Results for films with (100) faces: surface energy and mean nearest-neighbour distance

The table lists the surface energy and mean nearest-neighbour distance of 8 films with (100) faces, calculated with MACE-MPA-0 in MACE 0.3.16.

```
crystal,crystal structure,film,surface energy (J/m²),mean nearest-neighbour distance (Å)
Ni2SiGe(100),P2_1,13.7 Å,0.716,2.3763
Sr2NbRuO6(100),I4/m,11.1 Å,1.053,2.0836
Ga2AsP(100),Pmn2_1,5.9 Å,0.656,2.3689
BaAl4(100),I4/mmm,6.8 Å,0.730,2.8512
Fe2CoNi(100),I-4m2,5.2 Å,2.303,2.4623
SnO2(100),Pbcn,9.6 Å,1.583,2.0353
Fe2As(100),P4/nmm,7.1 Å,1.198,2.4656
Sr2CdPt2(100),Immm,6.8 Å,0.714,2.8458
```

The mean nearest-neighbour distance does not follow the surface energy in any clear way here.